### Comparing mean nearest-neighbour distance, band gap and minimum optical phonon frequency among crystals that contain germanium

The table summarizes PBE results from VASP 6.6.1 for the mean nearest-neighbour distance, band gap and minimum optical phonon frequency of 7 crystals that contain germanium.

```
crystal,mean nearest-neighbour distance (Å),band gap (eV),min. optical phonon at Γ (cm⁻¹)
Si5Ge3 (Cmm2),2.3949,0.424,89.5
TiGe2SnO6 (Pmm2),1.9753,1.724,-138.5
GeSb7 (R3m),2.8592,0.000,43.7
Si2Ge3Sn (Cc),2.4566,0.380,58.6
MoGe2 (I4/mmm),2.6931,0.000,182.9
LaCo2SiGe (I4mm),2.4766,0.000,137.5
Si2GeN4 (R3m),1.8587,2.538,212.2
```

Looking down the table, the crystals with a larger band gap mostly show a smaller mean nearest-neighbour distance.

A word on reading the phonon table: a negative entry is how an imaginary frequency is reported, and it tells us the structure is not stable as given.